We ran SevenNet-0 calculations in SevenNet 0.13.0 for 9 rubidium vacancies and report their outward shift of the neighbours, maximum shift of a host atom and defect formation energy in the following table.

| crystal | crystal structure | defect | mean outward shift of neighbours (Å) | max. shift of a host atom (Å) | defect formation energy (eV) |
|---|---|---|---|---|---|
| RbMgF3 | cubic perovskite | Rb vacancy, cell of 39 atoms | 0.0 | 0.06 | 4.9 |
| RbLaS2 | R-3m | Rb vacancy, −2% biaxial strain in the (0001) plane, cell of 27 atoms | 0.0 | 0.11 | 2.2 |
| Rb2SnF6 | P-3 | Rb vacancy, cell of 26 atoms | 0.1 | 0.23 | 5.3 |
| CsRbI2 | R-3m | Rb vacancy, cell of 27 atoms | 0.3 | 0.28 | 2.4 |
| RbClO3 | R3m | Rb vacancy, cell of 34 atoms | 0.2 | 0.32 | 3.8 |
| Rb3Bi | P6_3/mmc | Rb vacancy (11-fold site), cell of 23 atoms | −0.1 | 0.36 | 0.4 |
| RbAuSe | Cmcm | Rb vacancy, +1.6% biaxial strain in the (100) plane, cell of 23 atoms | 0.0 | 0.42 | 1.8 |
| Rb4TeS | R-3m | Rb vacancy (4-fold site), cell of 23 atoms | 0.1 | 0.43 | 1.9 |
| Rb6AsP | P-6m2 | Rb vacancy (next to 1 As, 3 P and 7 Rb), cell of 23 atoms | −0.1 | 0.61 | 0.1 |

The defect formation energy ranges from 0.1 eV for the Rb vacancy in Rb6AsP to 5.3 eV for the Rb vacancy in Rb2SnF6. As a rule, the maximum shift of a host atom tends to be smaller where the defect formation energy is higher. Compare the Rb vacancy in RbClO3 and the Rb vacancy in RbLaS2: the Rb vacancy in RbClO3 has a higher defect formation energy, 3.8 eV against 2.2 eV, and still its maximum shift of a host atom of 0.32 Å is larger than the 0.11 Å of the Rb vacancy in RbLaS2.